**Formation energy and density of states near the Fermi level of crystals that contain gold**

For this exercise I calculated the formation energy and density of states near the Fermi level of 8 crystals that contain gold with PW91, running SIESTA 5.4.2, and collected the results in the table below. Unlike the other columns, the mean atomic mass needs no calculation beyond the formula.

\begin{tabular}{lrrr}
\hline
crystal & formation energy (eV/atom) & mean atomic mass (u) & DOS within 0.2 eV of the Fermi level (states/eV per atom) \\
\hline
Ti3Au (Cu3Au type) & -0.2420 & 85 & 1.7 \\
LaZrCoAu (Amm2) & -0.2858 & 122 & 0.9 \\
MgCdAuSn (F-43m) & -0.1074 & 113 & 0.5 \\
CoAuSi2 (Pmn2\_1) & -0.0578 & 78 & 0.4 \\
Cu3AuSn4 (C2/m) & -0.0076 & 108 & 0.3 \\
Cu2AuSn (Amm2) & 0.0442 & 111 & 0.3 \\
Ag2AuSn (Amm2) & -0.0400 & 133 & 0.3 \\
Cu3Au3Sn2 (R-3m) & 0.0551 & 127 & 0.3 \\
\hline
\end{tabular}

I see a tendency for formation energy and density of states near the Fermi level to move in opposite directions, with some exceptions. There are exceptions, such as Ti3Au and LaZrCoAu: Ti3Au has the higher formation energy (-0.2420 eV/atom against -0.2858 eV/atom), yet its density of states near the Fermi level is higher (1.7 states/eV per atom against 0.9 states/eV per atom).